The following table holds 7 crystals of space group P-4m2 that contain sulfur together with their basal-plane lattice thermal conductivity at 300 K and transverse speed of sound, all calculated by me with PET-OMAD-S in UPET.

```
crystal  basal-plane lattice thermal conductivity at 300 K (W/(m K))  transverse speed of sound (km/s)
ZnBeS2                                                            35                               3.6
Be2TeS                                                            62                               3.5
CdZnS2                                                            16                               2.3
CuInS2                                                            10                               2.2
Mg3HgS4                                                            4                               2.2
Cd3HgS4                                                            3                               1.7
Cd2TeS                                                             5                               1.6
```

I find the highest transverse speed of sound for ZnBeS2 (3.6 km/s) and the lowest for Cd2TeS (1.6 km/s). Crystals with a higher transverse speed of sound mostly have a higher basal-plane lattice thermal conductivity at 300 K as well. The tendency does not hold for ZnBeS2 and Be2TeS: although the transverse speed of sound of ZnBeS2 (3.6 km/s) is higher than that of Be2TeS (3.5 km/s), the basal-plane lattice thermal conductivity at 300 K of ZnBeS2 (35 W/(m K)) is lower than that of Be2TeS (62 W/(m K)). Averaged over the 3 crystals that contain cadmium, the transverse speed of sound is 1.9 km/s. The remaining crystals average 2.9 km/s.